Volumes per atom computed for crystals of space group P3m1

For 10 crystals of space group P3m1, the volumes per atom were calculated at the WC level using SIESTA 5.4.2. The results are collected in the following table. The mean atomic mass column is derived from the formula of each crystal, not calculated.

```
crystal	mean atomic mass (u)	volume per atom (Å³)
SiSnPb2	140.30	34.284
TiWN	81.90	12.038
Ga3SbAs2	80.13	25.206
ZnBeTeSe	70.24	22.695
Ga3As2P	65.00	22.287
HfTiCN	63.09	10.898
ZrHfMo4N6	61.46	10.546
CsKHfF6	51.61	17.258
TiGe3O8	32.81	22.255
Al2BN3	17.80	9.036
```

The volume per atom and the mean atomic mass tend to rise together: where the volume per atom is larger, the mean atomic mass is usually higher too. Compare Ga3As2P and TiWN: the volume per atom is 22.287 Å³ for Ga3As2P and 12.038 Å³ for TiWN, so Ga3As2P has the larger volume per atom. Its mean atomic mass, however, is lower: 65.00 u against 81.90 u. At one end of the volume per atom range stands SiSnPb2 with 34.284 Å³. At the other end stands Al2BN3 with 9.036 Å³.